# A worked example: density of states near the Fermi level, degree of spin polarisation near the Fermi level and net spin moment per atom in crystals of two elements

We calculated the density of states near the Fermi level, degree of spin polarisation near the Fermi level and net spin moment per atom of 11 crystals of two elements with SCAN+rVV10, running the calculations in VASP 6.6.1. The table gathers the results.

```
crystal   structure  DOS within 0.2 eV of the Fermi level (states/eV per atom)  degree of spin polarisation (%)  net moment per atom (μB)
VO2        P4_2/mnm                                                       0.44                            100.0                      0.33
MoO2       P4_2/mnm                                                       0.20                            100.0                      0.67
MnO        wurtzite                                                       0.05                            100.0                      2.50
FeO       rock salt                                                       0.59                             99.9                      2.00
FeS       rock salt                                                       1.10                             87.9                      1.99
FeSe      rock salt                                                       1.61                             77.4                      1.93
AlFe3         Fm-3m                                                       0.99                             64.4                      1.85
CoPt         P4/mmm                                                       0.70                             57.2                      1.19
FeNi         P4/mmm                                                       0.57                             54.0                      1.74
FePt         P4/mmm                                                       0.58                             51.2                      1.74
MnPt3    Cu3Au type                                                       0.64                             30.6                      1.13
```

The density of states near the Fermi level and the net spin moment per atom do not follow each other in any clear way across these crystals. Averaged over the 6 crystals that contain iron, the net spin moment per atom is 1.88 μB, compared with 1.16 μB for the remaining crystals.